### Computed density and volume per atom for a set of crystals of space group Fm-3m

For 15 crystals of space group Fm-3m we collect here the density and volume per atom, obtained from calculations with PBEsol in VASP 6.6.1. The mean atomic mass is not a result of the calculations. It follows directly from the chemical formula.

```
crystal     density (g/cm³)  volume per atom (Å³)  mean atomic mass (u)
Ta3W                  17.63                  17.1                 181.7
ScAu3                 14.99                  17.6                 159.0
LaAg3                  8.80                  21.8                 115.6
Ti3Ta                  8.05                  16.7                  81.1
NiSn3                  8.00                  21.5                 103.7
In3Sb                  7.47                  25.9                 116.6
NiGe3                  7.33                  15.7                  69.1
NiSi3                  4.59                  12.9                  35.7
Ti3Al                  4.39                  16.1                  42.6
Cs3SbF6                4.33                  24.3                  63.4
Li3Rh                  3.92                  13.1                  30.9
Cs2NaScCl6             3.21                  28.3                  54.6
RbK2YF6                2.85                  21.4                  36.7
Li3AsF6                2.83                  12.3                  21.0
K3Ge                   2.10                  37.6                  47.5
```

On the whole, the mean atomic mass is higher in crystals whose density is higher, although not in every case. A counterexample is provided by NiSi3 and Cs2NaScCl6. With a density of 4.59 g/cm³, NiSi3 lies above Cs2NaScCl6 at 3.21 g/cm³, but its mean atomic mass, at 35.7 u, is lower than the 54.6 u found for Cs2NaScCl6. The volume per atom explains the result. It is 28.3 Å³ for Cs2NaScCl6 and 12.9 Å³ for NiSi3, and this difference more than makes up for the heavier atoms of Cs2NaScCl6, so Cs2NaScCl6 has the lower density. Along NiSi3 4.59 g/cm³, NiGe3 7.33 g/cm³, NiSn3 8.00 g/cm³, in which one element descends its group of the periodic table, the density goes up with every step.